**Calculated work function and density of states near the Fermi level of films with (110) faces**

For 10 films with (110) faces, we report the work function and density of states near the Fermi level as obtained from calculations with PBE+D3, run in GPAW. The calculations start from crystal structures that had previously been relaxed with PBEsol.

| crystal | crystal structure | film | work function (eV) | DOS within 0.2 eV of the Fermi level (states/eV per atom) |
|---|---|---|---|---|
| Li2AuSn(110) | F-43m | 9.1 Å | 4.0 | 0.34 |
| Li3Cd(110) | Fm-3m | 7.0 Å | 3.3 | 0.56 |
| MgAu(110) | CsCl type | 18.4 Å | 4.2 | 0.31 |
| LiPb(110) | CsCl type | 14.9 Å | 3.6 | 0.42 |
| SrZn2Ag(110) | P4/mmm | 7.3 Å | 3.0 | 0.57 |
| Al2CuAg(110) | P4mm | 5.9 Å | 4.4 | 0.36 |
| ZnCu(110) | CsCl type | 8.2 Å | 4.6 | 0.30 |
| CuSn4(110) | Ccce | 11.1 Å | 4.0 | 0.45 |
| LiInCuAu(110) | F-43m | 8.8 Å | 3.7 | 0.38 |
| MgCdAu2(110) | – | 9 Å, Cd at the surface | 4.4 | 0.33 |

Among the crystals listed, the highest density of states near the Fermi level belongs to SrZn2Ag(110) (0.57 states/eV per atom) and the lowest density of states near the Fermi level to ZnCu(110) (0.30 states/eV per atom). The densities of states near the Fermi level and work functions in the table broadly move in opposite directions, so that a crystal with a higher density of states near the Fermi level usually has a smaller work function.

An example that runs the other way is Al2CuAg(110), whose density of states near the Fermi level of 0.36 states/eV per atom is higher than the 0.31 states/eV per atom of MgAu(110), while its work function, 4.4 eV, is larger than the 4.2 eV found for MgAu(110). The 4 crystals that contain gold have a mean density of states near the Fermi level of 0.34 states/eV per atom, compared with 0.44 states/eV per atom for the rest.